### Computed defect formation energy and density of states near the Fermi level of point defects in crystals that contain germanium

The table lists the defect formation energy and density of states near the Fermi level of 17 point defects in crystals that contain germanium. All values were calculated with LDA in CP2K 2026.2.

\begin{tabular}{lrrrr}
\hline
crystal & crystal structure & defect & defect formation energy (eV) & DOS within 0.4 eV of the Fermi level (states/eV per atom) \\
\hline
Ge & diamond & Ge vacancy, cell of 31 atoms & 2.698 & 0.21 \\
Ti5Ge3 & P6\_3/mcm & H interstitial, cell of 33 atoms & -0.886 & 0.74 \\
Mo3Ge & Pm-3n & Mo vacancy, cell of 31 atoms & 1.927 & 0.51 \\
Si2GeSnC2 & Cm & Sn-on-Ge antisite, cell of 36 atoms & 1.283 & 0.11 \\
Ti4Co7Ge6 & Im-3m & Ti-on-Co antisite (6-fold site), cell of 34 atoms & 1.086 & 0.64 \\
GeSn3 & P2/m & Ge-on-Sn antisite (next to 2 Ge and 2 Sn), cell of 32 atoms & 0.058 & 0.10 \\
SnGeSiC & P3m1 & Ge-on-Sn antisite, cell of 36 atoms & 0.206 & 0.07 \\
ZrGeSb & P4/nmm & Ge vacancy, cell of 23 atoms & 2.159 & 0.40 \\
Ge3Sn & Cm & Sn-on-Ge antisite (site 2 of 9), cell of 24 atoms & 0.108 & 0.08 \\
Ge9Sn & R3m & Ge vacancy (site 8 of 9), cell of 29 atoms & 2.556 & 0.21 \\
Si2Ge5C & P3m1 & C-on-Si antisite (next to 4 Ge), −0.5\% biaxial strain in the (0001) plane, cell of 32 atoms & 2.099 & 0.11 \\
Si5Ge3SnC3 & Cm & Si vacancy (site 1 of 5), cell of 23 atoms & 2.190 & 0.17 \\
Si5Ge2SnC4 & Cm & C vacancy (site 2 of 4), cell of 23 atoms & 1.785 & 0.17 \\
SiGeSn & P3m1 & Ge vacancy (next to 4 Sn), cell of 23 atoms & 1.631 & 0.27 \\
Si4Ge3Sn & P3m1 & Si vacancy (next to 4 Si), cell of 31 atoms & 2.566 & 0.18 \\
Ti4AlGeC2 & P-6m2 & Al-on-Ge antisite, −1.2\% biaxial strain in the (0001) plane, cell of 32 atoms & 0.484 & 0.36 \\
SiGe5Sn2 & R3m & Ge-on-Sn antisite (next to 1 Ge and 3 Sn), cell of 32 atoms & -0.305 & 0.10 \\
\hline
\end{tabular}

Among these crystals, the density of states near the Fermi level of the H interstitial in Ti5Ge3 is highest, at 0.74 states/eV per atom. The density of states near the Fermi level of the Ge-on-Sn antisite in SnGeSiC is lowest, at 0.07 states/eV per atom. The density of states near the Fermi level does not follow the defect formation energy in any clear way in these data. Of the crystals listed, 3 contain titanium. On average their density of states near the Fermi level is 0.58 states/eV per atom. The other crystals average 0.19 states/eV per atom.